### Computed minimum direct gap and electron affinity for a set of films with (100) faces

In what follows, 16 films with (100) faces are compared by their minimum direct gap and electron affinity, all calculated with HSE06@PBE in GPAW. The crystal structures had been relaxed with PBEsol before these calculations.

| crystal | crystal structure | film | minimum direct gap (eV) | electron affinity (eV) |
|---|---|---|---|---|
| MgAs2O6(100) | P4_2/mnm | 6.7 Å | 3.901 | 5.833 |
| AlInAg2Se4(100) | I-4 | 9.0 Å | 1.644 | 4.880 |
| HfSnS4(100) | P2_1 | 6.2 Å | 2.452 | 4.813 |
| Ga3SbAs2(100) | C2 | 6.2 Å | 0.649 | 4.576 |
| Al2InAsP2(100) | Imm2 | 8.0 Å | 2.307 | 3.834 |
| GaIn2P3(100) | I-4m2 | 8.1 Å | 2.033 | 3.748 |
| Al2InAs3(100) | I-4m2 | 4.1 Å | 2.453 | 3.438 |
| AlIn2SbP2(100) | Imm2 | 4.2 Å | 2.045 | 3.425 |
| YTaO4(100) | P2_1 | 15.3 Å | 4.801 | 3.197 |
| PbBrF(100) | P4/nmm | 4.1 Å | 4.493 | 3.117 |
| Y10Se2O13(100) | – | 11 Å, Se at the surface | 2.378 | 2.896 |
| MgPbO2(100) | P4/nmm | 8.0 Å | 2.812 | 2.867 |
| Mg3H2Cl4(100) | – | 7 Å, Cl at the surface | 5.682 | 2.601 |
| SiO2(100) | P4_12_12 | 7.6 Å | 7.569 | 1.823 |
| Mg3H2Cl2F2(100) | – | 7 Å, F at the surface | 5.952 | 1.628 |
| ZrO2(100) | – | 9 Å, Zr at the surface | 4.968 | 1.378 |

A larger electron affinity is, for the most part, accompanied by a smaller minimum direct gap. Against this tendency, MgAs2O6(100) has a larger electron affinity than AlIn2SbP2(100) (5.833 eV against 3.425 eV) but a larger minimum direct gap (3.901 eV against 2.045 eV). The electron affinity ranges from 1.378 eV for ZrO2(100) to 5.833 eV for MgAs2O6(100). The 4 crystals that contain arsenic have a mean electron affinity of 4.420 eV, the others one of 3.031 eV.